Comparison of crystals of four elements by elastic constant C13, longitudinal speed of sound and volume per atom

We calculated the elastic constant C13, longitudinal speed of sound and volume per atom for 8 crystals of four elements using PET-OMat-S in UPET, and the results are gathered in the table.

```
crystal     structure  C13 (GPa)  longitudinal speed of sound (km/s)  volume per atom (Å³)
Cd4Te2SeS      P4/mmm         32                                 3.6                25.769
Zn2Cd3SeS4        R3m         37                                 4.2                24.401
Zn3Cd5SeS7       P3m1         37                                 4.3                24.316
HfCoCu2Se4      I-42m         59                                 3.7                22.901
Al2InAs2N       I-4m2         64                                 5.2                19.673
Mn6Cd2CN       P4/mmm         77                                 4.2                12.834
Li2TaPO6           R3        119                                 7.7                 9.093
Zr2VCN2          P3m1        151                                 8.0                11.237
```

Of all entries, Zr2VCN2 has the highest elastic constant C13 (151 GPa) and Cd4Te2SeS has the lowest elastic constant C13 (32 GPa). The elastic constant C13 mostly runs against the volume per atom. Crystals whose volume per atom is larger generally show a lower elastic constant C13. There are exceptions, Zr2VCN2 among them. Its volume per atom (11.237 Å³) is larger than that of Li2TaPO6 (9.093 Å³), while its elastic constant C13 (151 GPa) is higher than that of Li2TaPO6 (119 GPa). Calculations of this kind do not tell whether all of these crystals can be made, and some of them exist only on paper.